## Crystals of space group Pm: calculated formation energies

The following table reports calculated formation energies for 10 crystals of space group Pm, obtained with r2SCAN in VASP. The mean atomic mass listed in the table is not a calculated quantity but follows directly from the chemical formula.

\begin{tabular}{lrr}
\hline
crystal & formation energy (eV/atom) & mean atomic mass (u) \\
\hline
Si8GeSnC6 & 0.171 & 30.51 \\
HfTi2NbSi8 & -0.506 & 49.32 \\
Pt3WSi4 & -0.507 & 110.18 \\
PdPtSi2 & -0.610 & 89.42 \\
Ta3Nb3C4N2 & -0.634 & 74.80 \\
Pd4Ir4Si7Ge & -0.639 & 91.49 \\
Zr2TiPtSi4 & -0.673 & 67.22 \\
ZrHf4Ti2IrSi8 & -0.737 & 82.36 \\
TiTaNbCN2 & -1.071 & 60.29 \\
HfSi4GeN8 & -1.107 & 33.97 \\
\hline
\end{tabular}

The formation energy and the mean atomic mass vary largely independently of one another in the present data.